For 16 crystals that contain vanadium, volume per atom and formation energy were calculated with PBE+U in VASP. The table sums up what came out.

```
crystal,structure,volume per atom (Å³),formation energy (eV/atom)
BaVCuF6,P-31c,16.8,-3.09
VMnAuF6,P4_2nm,14.7,-2.48
CaV2B2O7,R-3c,15.0,-2.81
VMoSb2O8,Pc,13.0,-1.91
KV2FeO6,P4mm,14.8,-2.12
K2V2MnO7,P-42_1m,18.1,-2.40
SrV4O10,P-1,13.5,-2.60
V2MnCdO6,Pc,10.9,-2.15
VAuF4,Pmmn,18.3,-2.34
Li2VTlO4,P2/c,11.1,-1.95
NbVO2F3,P-1,12.7,-3.08
SrTi2V2O9,P1,12.5,-3.04
Li2VF5,C2/c,11.1,-3.23
V3Mn2Sb3O14,R-3m,11.6,-2.02
CsVZnO4,Pna2_1,19.4,-2.28
V3CdNiO10,C2/m,13.2,-1.91
```

- We could not find any clear link between volume per atom and formation energy in these results.
- The largest volume per atom in the table belongs to CsVZnO4, at 19.4 Å³, and the smallest to V2MnCdO6, at 10.9 Å³.
- Close volume per atom values do not guarantee close formation energy values. V2MnCdO6 and Li2VF5 sit at 10.9 Å³ and 11.1 Å³ for volume per atom, but at −2.15 eV/atom and −3.23 eV/atom for formation energy.